Formation energy, density and mean nearest-neighbour distance for a set of crystals of space group P3m1 that contain sulfur

This table contains formation energy, density and mean nearest-neighbour distance of 8 crystals of space group P3m1 that contain sulfur. The values come from PBEsol calculations run in VASP. The mean atomic mass follows directly from the composition and is not a calculation result.

```
crystal     formation energy (eV/atom)  mean atomic mass (u)  density (g/cm³)  mean nearest-neighbour distance (Å)
Cu7HgTe2S6                      -0.127                 68.31              5.9                               2.2649
HgPb3Te3S                       -0.171                154.63              7.0                               2.9716
Hg8SeS7                         -0.174                119.26              7.6                               2.5551
Hg3SeS2                         -0.176                124.14              7.7                               2.5659
HgPdS2                          -0.176                 92.78              7.8                               2.4584
Zn4CdS5                         -0.755                 53.42              4.4                               2.3370
Li4Se3S                         -0.901                 37.09              3.4                               2.5147
NaGaSO                          -0.942                 35.19              3.5                               2.1449
```

Crystals with a higher formation energy tend to have a higher mean atomic mass as well. Compared with Hg3SeS2, Cu7HgTe2S6 has a higher formation energy (-0.127 eV/atom against -0.176 eV/atom) but a lower mean atomic mass (68.31 u against 124.14 u), contrary to the tendency.